The table holds 6 crystals that contain copper. It lists their density of states near the Fermi level and Fermi velocity. GPAW 26.7.0 was used to compute these with r2SCAN+D3(BJ). A separate relaxation with PBE+D3(BJ) gave the crystal structures. The column for mean atomic mass needs no calculation. It follows directly from the formula.

```
crystal           DOS within 0.2 eV of the Fermi level (states/eV per atom)  mean atomic mass (u)  mean Fermi velocity (×10⁵ m/s)
AlCuAsI (R3m)                                                           0.3                  73.1                             7.5
CuTe (Pmmn)                                                             0.3                  95.6                             7.1
AlCuAsBr (R3m)                                                          0.4                  61.3                             6.3
CuHgBr2 (P-4m2)                                                         0.6                 106.0                             2.5
CuCl2 (R-3m)                                                            1.1                  44.8                             1.4
CuCl2 (fluorite)                                                        1.5                  44.8                             1.8
```

The Fermi velocity mostly falls as the density of states near the Fermi level grows. A few crystals may break this pattern. An exception: CuCl2 (fluorite) has a density of states near the Fermi level of 1.5 states/eV per atom, above the 1.1 states/eV per atom of CuCl2 (R-3m). Its Fermi velocity, 1.8 ×10⁵ m/s, is higher than the 1.4 ×10⁵ m/s of CuCl2 (R-3m).